**Computed elastic constant C44 and Debye temperature, crystals of four elements**

Below are elastic constant C44 and Debye temperature for 15 crystals of four elements. All values come from PBEsol calculations run in Quantum ESPRESSO 7.5.

```
crystal	C44 (GPa)	elastic Debye temperature (K)
MgScSe2I (I-4m2)	7.96	182.97
Cd2HgTeS2 (P3m1)	12.11	170.76
KSr2AsBr2 (P-6m2)	12.13	197.54
ScGaCu2O4 (R-3m)	23.79	454.16
AlCd2CuSe4 (I-4)	29.41	228.04
K2SrSb2O7 (I4/mmm)	32.30	444.83
SrGaGeH (P3m1)	42.56	356.36
CaTaNO2 (P4mm)	60.32	416.64
Al2GaP2N (I-4m2)	72.43	542.96
HfPtRuSi2 (I-4m2)	72.94	382.40
KLaHf2O6 (P4/mmm)	75.03	492.57
Y2ScAlO6 (P-6m2)	100.42	586.56
ScAl2InN4 (I-4)	110.60	571.05
Al4CoPtRu2 (P4/mmm)	117.49	492.75
Ta2NbCN2 (P-6m2)	195.22	619.68
```

Crystals with higher Debye temperatures mostly have higher elastic constants C44 as well. Compare ScGaCu2O4 and SrGaGeH. With 454.16 K, the Debye temperature of ScGaCu2O4 is higher than the 356.36 K of SrGaGeH, yet its elastic constant C44, 23.79 GPa, is lower than 42.56 GPa. K2SrSb2O7 and HfPtRuSi2 also run against the trend. The Debye temperature of K2SrSb2O7 is higher (444.83 K against 382.40 K), but the elastic constant C44 of K2SrSb2O7, 32.30 GPa, is lower than the 72.94 GPa found for HfPtRuSi2. Averaged over the 4 crystals that contain nitrogen, the Debye temperature is 537.58 K. For the remaining crystals it is 362.63 K.